## Table of change in volume per atom and distance to the site's neighbours for point defects in crystals that contain cadmium

The table lists the change in volume per atom and distance to the site's neighbours of 12 point defects in crystals that contain cadmium. All values were calculated with r2SCAN+D3(BJ)-ATM in the unnamed code.

| crystal | crystal structure | defect | change in volume (%) | mean distance to neighbours (Å) |
|---|---|---|---|---|
| CdAg2SnSeS3 | Cm | Zn-doped, cell of 32 atoms | −0.432 | 2.3824 |
| AlCdBiTe | R3m | Se-doped, cell of 28 atoms | −1.417 | 2.6368 |
| CaCdGeP2 | P6_3mc | Sr-doped, cell of 40 atoms | 0.869 | 2.9954 |
| CdTe | zinc blende | Na-doped, cell of 32 atoms | 0.580 | 2.9422 |
| CdSiP2 | I-42d | 10% Zn | −1.113 | 2.4088 |
| Zn6CdO7 | C2/m | 7.14% N | 0.142 | 2.1682 |
| CdSe | rock salt | Cu-doped, cell of 32 atoms | −0.826 | 2.7034 |
| In2CdTe4 | I-4 | Sb-doped, cell of 35 atoms | 1.168 | 3.0026 |
| CdAg2SnSe2S2 | Fmm2 | 12.5% Zn | −0.403 | 2.4151 |
| AlCd2AgTe4 | Pmm2 | Br-doped, cell of 32 atoms | 0.956 | 3.0770 |
| CdSnO3 | R-3 | In-doped, cell of 40 atoms | 0.333 | 2.2374 |
| Zn3CdO4 | P3m1 | 16.7% Al | −2.771 | 1.8679 |

The change in volume per atom and the distance to the site's neighbours tend to rise together. Some crystals do not follow this. Zn6CdO7 with 7.14% N and Se-doped AlCdBiTe do not fit the tendency. The change in volume per atom is 0.142 % for Zn6CdO7 with 7.14% N and −1.417 % for Se-doped AlCdBiTe. The distance to the site's neighbours is 2.1682 Å for Zn6CdO7 with 7.14% N and 2.6368 Å for Se-doped AlCdBiTe, so the distance to the site's neighbours of Zn6CdO7 with 7.14% N is smaller. Of all entries, Sb-doped In2CdTe4 shows the largest change in volume per atom (1.168 %). The smallest change in volume per atom belongs to Zn3CdO4 with 16.7% Al (−2.771 %).